Table of Young's modulus, volume per atom and static permittivity for crystals that contain fluorine

We now look at 6 crystals that contain fluorine. Their Young's modulus, volume per atom and static permittivity, as given below, come from PBEsol calculations carried out in VASP.

```
crystal          Young's modulus (GPa)  volume per atom (Å³)  static relative permittivity
CsF (rock salt)                  28.81                  26.4                          9.39
CsKPdF6 (F-43m)                  18.77                  18.1                         11.35
Mg3ZnF8 (Pmmm)                  120.63                  11.1                          5.85
NaYF4 (R-3m)                     83.46                  13.7                          9.60
K2GeF6 (P-3m1)                   33.74                  14.2                          7.53
Hg3PbF8 (Pm-3m)                  45.27                  14.8                         13.39
```

Crystals with a higher Young's modulus mostly have a smaller volume per atom, although this is a tendency rather than a strict rule. Not every pair follows this. Although CsF has a higher Young's modulus than CsKPdF6 (28.81 GPa against 18.77 GPa), its volume per atom is larger (26.4 Å³ against 18.1 Å³).